### Table of change in volume per atom, distance to the site's neighbours and maximum gap near the Fermi level for point defects in crystals that contain germanium

Below are 10 point defects in crystals that contain germanium with their change in volume per atom, distance to the site's neighbours and maximum gap near the Fermi level. The values come from calculations with r2SCAN+rVV10, run in the unnamed plane-wave code.

\begin{tabular}{lrrrrr}
\hline
crystal & crystal structure & defect & change in volume (\%) & mean distance to neighbours (Å) & max. gap near the Fermi level (eV) \\
\hline
Ge2As2Te5 & P-3m1 & 12.5\% Sb & 1.0 & 3.02 & 0.28 \\
Ge2Sb4Te7Se & Cm & Cd-doped, cell of 28 atoms & -1.5 & 3.01 & 0.32 \\
GeBi2Te4 & R-3m & S-doped, cell of 28 atoms & -1.4 & 2.76 & 0.85 \\
GeSb2Te4 & R3m & Ru-doped, cell of 28 atoms & -3.3 & 2.72 & 0.21 \\
ZnGeAs2 & I-42d & Pb-doped, cell of 40 atoms & 1.7 & 2.66 & 0.53 \\
ZnGeP2 & I-42d & Si-doped, cell of 32 atoms & 0.4 & 2.37 & 1.04 \\
GeO2 & Pbcn & Te-doped, cell of 24 atoms & 6.7 & 2.10 & 1.71 \\
La2MgGeO6 & R-3 & Ga-doped, cell of 70 atoms & 0.4 & 1.96 & 4.88 \\
Si2Ge3SnN8 & Pm & O-doped, cell of 28 atoms & 1.7 & 1.91 & 1.90 \\
ZnGeO3 & R-3 & Si-doped, cell of 40 atoms & -1.1 & 1.80 & 3.39 \\
\hline
\end{tabular}

The maximum gap near the Fermi level and the distance to the site's neighbours tend to move in opposite directions. A larger maximum gap near the Fermi level mostly goes with a smaller distance to the site's neighbours. One exception is Cd-doped Ge2Sb4Te7Se. It has a larger maximum gap near the Fermi level than Ru-doped GeSb2Te4 (0.32 eV against 0.21 eV), but a larger distance to the site's neighbours (3.01 Å against 2.72 Å). The distance to the site's neighbours ranges from 1.80 Å for Si-doped ZnGeO3 to 3.02 Å for Ge2As2Te5 with 12.5% Sb. Mean distance to the site's neighbours of the 4 crystals that contain tellurium: 2.88 Å. Mean distance to the site's neighbours of the others: 2.13 Å.